## Computed band gap, electron affinity and ionisation energy of films with (010) faces that contain oxygen

The table below collects the band gap, electron affinity and ionisation energy of 11 films with (010) faces that contain oxygen, all of which were calculated at the PBE+D3 level with CP2K 2026.2. The geometries entering these calculations stem from an earlier relaxation with PBEsol.

| crystal | crystal structure | film | band gap (eV) | electron affinity (eV) | ionisation energy (eV) |
|---|---|---|---|---|---|
| SrCa3O4(010) | C2/m | 3.4 Å | 2.30 | 1.3 | 3.61 |
| Si6Sb2N4O3(010) | – | 8 Å, Sb at the surface | 1.36 | 2.7 | 4.03 |
| Si2N2O(010) | – | 8 Å, N at the surface | 3.03 | 3.5 | 6.57 |
| MgZnO2(010) | Cm | 8.2 Å | 2.05 | 3.7 | 5.76 |
| MgZn3O4(010) | Cm | 4.9 Å | 1.92 | 3.9 | 5.79 |
| Si6As2N4O3(010) | – | 8 Å, As at the surface | 0.78 | 4.0 | 4.81 |
| Si2As2O(010) | Cmc2_1 | 12.6 Å | 0.54 | 4.6 | 5.11 |
| SiGeO4(010) | Pmn2_1 | 17.3 Å | 3.04 | 5.2 | 8.28 |
| Cd2SnO4(010) | Pbam | 14.9 Å | 0.58 | 5.3 | 5.90 |
| GeSnO4(010) | Cmmm | 13.1 Å | 0.97 | 6.4 | 7.37 |
| SnO2(010) | Pbca | 9.7 Å | 1.56 | 6.7 | 8.24 |

In most of these crystals a higher ionisation energy is matched by a larger electron affinity, although this holds as a tendency rather than a rule. A counterexample is provided by Si2N2O(010), whose ionisation energy is higher than that of Si2As2O(010) (6.57 eV against 5.11 eV) while its electron affinity is smaller (3.5 eV against 4.6 eV). Those 3 crystals in the table that contain tin show a mean electron affinity of 6.1 eV, the rest one of 3.6 eV.